### Calculated volume per atom and density for crystals that contain manganese

This table holds the volume per atom and density of 14 crystals that contain manganese. The numbers come from SevenNet-0 calculations run in SevenNet. Note the difference: the mean atomic mass is not computed. It is fixed by the formula.

<table>
<tr><th>crystal</th><th>structure</th><th>volume per atom (Å³)</th><th>mean atomic mass (u)</th><th>density (g/cm³)</th></tr>
<tr><td>MnN</td><td>rock salt</td><td>8.8</td><td>34.5</td><td>6.53</td></tr>
<tr><td>MnFeH2O4</td><td>Pmc2_1</td><td>8.9</td><td>22.1</td><td>4.15</td></tr>
<tr><td>Mn2CoNi</td><td>P2/m</td><td>10.7</td><td>56.9</td><td>8.87</td></tr>
<tr><td>MnFe4Ni11</td><td>Cm</td><td>11.1</td><td>57.7</td><td>8.65</td></tr>
<tr><td>MnFe3Ni4</td><td>I4/mmm</td><td>11.5</td><td>57.2</td><td>8.29</td></tr>
<tr><td>MnFe2Ge</td><td>R-3m</td><td>11.6</td><td>59.8</td><td>8.57</td></tr>
<tr><td>Mn3ZnF8</td><td>P2/m</td><td>13.4</td><td>31.8</td><td>3.95</td></tr>
<tr><td>NbMn2Al</td><td>Heusler</td><td>13.5</td><td>57.4</td><td>7.05</td></tr>
<tr><td>MnInNi2</td><td>P4/mmm</td><td>14.1</td><td>71.8</td><td>8.47</td></tr>
<tr><td>TiMn4Al8</td><td>I4/mmm</td><td>14.2</td><td>37.2</td><td>4.34</td></tr>
<tr><td>MnCo2Pb</td><td>Heusler</td><td>14.2</td><td>95.0</td><td>11.07</td></tr>
<tr><td>MnPt</td><td>P4/mmm</td><td>15.2</td><td>125.0</td><td>13.66</td></tr>
<tr><td>MnPd</td><td>CsCl type</td><td>15.3</td><td>80.7</td><td>8.76</td></tr>
<tr><td>MnCu2GeTe4</td><td>I-42m</td><td>28.4</td><td>95.6</td><td>5.60</td></tr>
</table>

Of all crystals in the table, MnCu2GeTe4 has the largest volume per atom (28.4 Å³). MnN has the smallest volume per atom (8.8 Å³). Crystals with a larger volume per atom tend to have a higher mean atomic mass as well.

Take TiMn4Al8 and MnFe2Ge. The volume per atom of TiMn4Al8 is larger (14.2 Å³ vs. 11.6 Å³), but its mean atomic mass is lower (37.2 u vs. 59.8 u). This goes against the trend. Compare Mn3ZnF8 with Mn2CoNi as well. The volume per atom is 13.4 Å³ for Mn3ZnF8 and 10.7 Å³ for Mn2CoNi. So Mn3ZnF8 has the larger volume per atom. But the mean atomic mass of Mn3ZnF8 (31.8 u) is lower than that of Mn2CoNi (56.9 u). This is a further exception. MnPt and MnPd have almost the same volume per atom, 15.2 Å³ and 15.3 Å³. Their mean atomic mass differs clearly: 125.0 u for MnPt, 80.7 u for MnPd.